### Calculated work function, mean nearest-neighbour distance, density of states near the Fermi level and surface energy of films that contain silicon

For this entry we calculated the work function, mean nearest-neighbour distance, density of states near the Fermi level and surface energy of 8 films that contain silicon, using PBE as implemented in VASP.

```
crystal	crystal structure	film	work function (eV)	mean nearest-neighbour distance (Å)	DOS within 0.2 eV of the Fermi level (states/eV per atom)	surface energy (J/m²)
HfMoSi(100)	Pnma	10.4 Å	3.32	2.57	0.649	2.90
WSi2(001)	I4/mmm	15.7 Å	4.55	2.58	0.377	2.50
HfSi(001)	Pnma	7.9 Å	4.03	2.55	0.767	2.32
CeFeSi(100)	P4/nmm	6.1 Å	3.16	2.45	1.383	1.41
CoAuSi2(100)	Pmn2_1	7.0 Å	4.76	2.29	0.570	1.29
Si2GeSnC2(010)	Cm	5.2 Å	4.93	1.99	0.408	1.28
Si5SnC2(010)	Cm	8.9 Å	4.73	2.02	0.245	1.09
NiPdSi2(100)	P2_1	13.6 Å	4.80	2.38	0.365	0.82
```

The density of states near the Fermi level and the work function mostly move in opposite directions here, with a few crystals out of step. For Si2GeSnC2(010) and Si5SnC2(010) the rule breaks down. The density of states near the Fermi level is 0.408 states/eV per atom for Si2GeSnC2(010) and 0.245 states/eV per atom for Si5SnC2(010), while the work function is 4.93 eV for Si2GeSnC2(010) and 4.73 eV for Si5SnC2(010), so the work function of Si2GeSnC2(010) is larger. Another case is CoAuSi2(100) against WSi2(001). With 0.570 states/eV per atom, CoAuSi2(100) has a higher density of states near the Fermi level than WSi2(001) with 0.377 states/eV per atom, and still the work function of CoAuSi2(100), 4.76 eV, is larger than that of WSi2(001), 4.55 eV.